Below are substitution energy, change in volume per atom and distance to the site's neighbours of 6 boron-doped crystals. All values come from MACE-MPA-0 calculations in MACE 0.3.16.

```
crystal    crystal structure                     defect  substitution energy (eV)  change in volume (%)  mean distance to neighbours (Å)
BeF2                  P3_121  B-doped, cell of 27 atoms                       4.0                -0.198                           1.4261
SiO2                P4_2/mnm  B-doped, cell of 24 atoms                       4.2                 1.375                           1.9448
SiGe                    P2_1  B-doped, cell of 32 atoms                       1.0                -2.661                           2.1255
Si5Ge7Sn2               Imm2  B-doped, cell of 28 atoms                       1.4                -2.552                           2.1753
LiNbO3                   R3c  B-doped, cell of 40 atoms                       0.5                -2.259                           2.1797
Hf3CN2                 P-3m1  B-doped, cell of 24 atoms                       2.3                 1.353                           2.3047
```

The largest change in volume per atom is found for B-doped SiO2 and the smallest change in volume per atom for B-doped SiGe, at 1.375 % and -2.661 %. A higher substitution energy generally goes with a larger change in volume per atom in this set. The trend does not hold for B-doped BeF2 and B-doped Hf3CN2. With 4.0 eV against 2.3 eV, the substitution energy of B-doped BeF2 is higher, while its change in volume per atom, -0.198 % against 1.353 %, is smaller.

The defects are neutral, and their energies are for atoms exchanged with the pure elements.